## Table: maximum zone-centre phonon frequency without LO shift, volume per atom, minimum direct gap and minimum optical phonon frequency, crystals that contain gallium

Below are 9 crystals that contain gallium with their maximum zone-centre phonon frequency without LO shift, volume per atom, minimum direct gap and minimum optical phonon frequency. All values were calculated in CP2K at the PBE+D3(BJ) level.

| crystal | max. phonon at Γ, no LO shift (cm⁻¹) | volume per atom (Å³) | minimum direct gap (eV) | min. optical phonon at Γ (cm⁻¹) |
|---|---|---|---|---|
| GaInO3 (R-3) | 625.3 | 11.6 | 1.6 | 129 |
| LiGaO2 (R-3m) | 563.4 | 9.0 | 4.0 | 219 |
| GaCu2BSe4 (I-4) | 535.9 | 19.4 | 0.9 | 33 |
| AlGa2As3 (P3m1) | 369.9 | 23.1 | 0.7 | -50 |
| Al2GaSbAs2 (Imm2) | 352.5 | 24.8 | 1.1 | -34 |
| GaInTe2 (P-6m2) | 283.3 | 32.8 | 0.2 | 30 |
| GaInSe2 (R3m) | 262.1 | 27.1 | 0.3 | 70 |
| GaAs (wurtzite) | 258.7 | 23.1 | 0.3 | -41 |
| GaCuBr4 (P2/m) | 200.2 | 24.9 | 0.3 | -132 |

On the whole, crystals with a larger volume per atom have a smaller minimum direct gap, though not without exception. The trend fails for Al2GaSbAs2 and AlGa2As3. Although the volume per atom of Al2GaSbAs2 is larger (24.8 Å³, against 23.1 Å³), its minimum direct gap is larger, at 1.1 eV against 0.7 eV. Of all entries, GaInTe2 shows the largest volume per atom (32.8 Å³) and LiGaO2 the smallest (9.0 Å³). Where the table shows a negative frequency, read it as imaginary. It indicates that the structure is unstable in this form.